## A table of crystals that contain rubidium with their mean nearest-neighbour distance and band gap

We calculated the mean nearest-neighbour distance and band gap of 16 crystals that contain rubidium with PBEsol in VASP, and the table collects the results. The mean atomic mass is not a result of the calculations. It follows from the formula.

```json
[
  {"crystal": "RbGaH8N4", "structure": "P4/n", "mean atomic mass (u)": 16, "mean nearest-neighbour distance (Å)": 1.23, "band gap (eV)": 3.102},
  {"crystal": "RbN3", "structure": "I4/mcm", "mean atomic mass (u)": 32, "mean nearest-neighbour distance (Å)": 1.73, "band gap (eV)": 0.000},
  {"crystal": "RbLiMn3O6", "structure": "C2", "mean atomic mass (u)": 32, "mean nearest-neighbour distance (Å)": 1.99, "band gap (eV)": 0.000},
  {"crystal": "RbLi2CuO2", "structure": "I4mm", "mean atomic mass (u)": 32, "mean nearest-neighbour distance (Å)": 2.04, "band gap (eV)": 2.389},
  {"crystal": "RbFe2O6", "structure": "Fd-3m", "mean atomic mass (u)": 33, "mean nearest-neighbour distance (Å)": 1.95, "band gap (eV)": 0.000},
  {"crystal": "RbNaF2", "structure": "R-3m", "mean atomic mass (u)": 37, "mean nearest-neighbour distance (Å)": 2.50, "band gap (eV)": 5.702},
  {"crystal": "RbMnF3", "structure": "cubic perovskite", "mean atomic mass (u)": 39, "mean nearest-neighbour distance (Å)": 2.28, "band gap (eV)": 2.642},
  {"crystal": "RbCoF3", "structure": "cubic perovskite", "mean atomic mass (u)": 40, "mean nearest-neighbour distance (Å)": 2.21, "band gap (eV)": 0.000},
  {"crystal": "Rb2KInF6", "structure": "Fm-3m", "mean atomic mass (u)": 44, "mean nearest-neighbour distance (Å)": 2.35, "band gap (eV)": 5.368},
  {"crystal": "Rb2CdSeSO6", "structure": "R3m", "mean atomic mass (u)": 45, "mean nearest-neighbour distance (Å)": 1.93, "band gap (eV)": 3.434},
  {"crystal": "Rb2MoO4", "structure": "C2/m", "mean atomic mass (u)": 47, "mean nearest-neighbour distance (Å)": 2.07, "band gap (eV)": 4.398},
  {"crystal": "RbTiCuP2", "structure": "P-4m2", "mean atomic mass (u)": 52, "mean nearest-neighbour distance (Å)": 2.55, "band gap (eV)": 0.750},
  {"crystal": "RbAgO", "structure": "I4/mmm", "mean atomic mass (u)": 70, "mean nearest-neighbour distance (Å)": 2.29, "band gap (eV)": 1.470},
  {"crystal": "Rb3W", "structure": "Fm-3m", "mean atomic mass (u)": 110, "mean nearest-neighbour distance (Å)": 3.75, "band gap (eV)": 0.000},
  {"crystal": "RbIn6Au4", "structure": "P-6m2", "mean atomic mass (u)": 142, "mean nearest-neighbour distance (Å)": 2.91, "band gap (eV)": 0.000},
  {"crystal": "CsRbAu2Te2", "structure": "P2/m", "mean atomic mass (u)": 145, "mean nearest-neighbour distance (Å)": 2.96, "band gap (eV)": 0.960}
]
```

Averaged over the 4 crystals that contain fluorine, the band gap is 3.428 eV. For the remaining crystals the mean is 1.375 eV. The mean atomic mass and the band gap vary here without a clear connection.